**Computed elastic constant C12, density, Poisson's ratio and transverse speed of sound for crystals of space group I-42m**

The table lists the elastic constant C12, density, Poisson's ratio and transverse speed of sound of 17 crystals of space group I-42m. All values were calculated with MACE-MPA-0 in MACE.

| crystal | C12 (GPa) | density (g/cm³) | Poisson's ratio | transverse speed of sound (km/s) |
|---|---|---|---|---|
| MnAg2SnS4 | 49.3 | 4.495 | 0.384 | 1.7 |
| TiMnCu2S4 | 63.3 | 3.797 | 0.381 | 2.2 |
| MnIn2AgS4 | 39.1 | 4.330 | 0.380 | 1.7 |
| AlNi2AgTe4 | 51.4 | 5.799 | 0.358 | 1.7 |
| Mg2AlAgS4 | 53.5 | 2.888 | 0.357 | 2.5 |
| ZnAg2SnS4 | 45.8 | 4.638 | 0.355 | 1.9 |
| Zr2GeSnO8 | 153.0 | 6.160 | 0.353 | 3.3 |
| Mn2GaAgTe4 | 33.2 | 5.149 | 0.348 | 1.6 |
| Mg2AlCuTe4 | 34.9 | 4.308 | 0.338 | 1.9 |
| Mg2AlCuS4 | 53.1 | 2.651 | 0.333 | 3.0 |
| GaTlCu2S4 | 53.0 | 5.245 | 0.330 | 2.1 |
| Mg2ZnHgTe4 | 30.6 | 5.029 | 0.327 | 1.7 |
| Cs3NbO8 | 20.7 | 4.287 | 0.326 | 1.7 |
| Zn2AlAgTe4 | 33.9 | 5.243 | 0.318 | 1.8 |
| Al4GeSb2Te | 41.9 | 4.007 | 0.302 | 2.4 |
| Be3CdO4 | 131.6 | 4.672 | 0.296 | 4.1 |
| ZnBe3O4 | 140.0 | 3.972 | 0.262 | 5.1 |

The highest transverse speed of sound belongs to ZnBe3O4 (5.1 km/s), the lowest transverse speed of sound to Mn2GaAgTe4 (1.6 km/s). As a rule, a higher transverse speed of sound comes with a higher elastic constant C12 here, with some exceptions. Mg2AlCuTe4 and AlNi2AgTe4 go against this. Mg2AlCuTe4 has the higher transverse speed of sound (1.9 km/s against 1.7 km/s), yet its elastic constant C12 is lower (34.9 GPa against 51.4 GPa). Averaged over the 4 crystals that contain oxygen, the transverse speed of sound is 3.5 km/s. For the others it is 2.0 km/s.

These calculations do not show whether all of these crystals can be made. Some of them exist only on paper.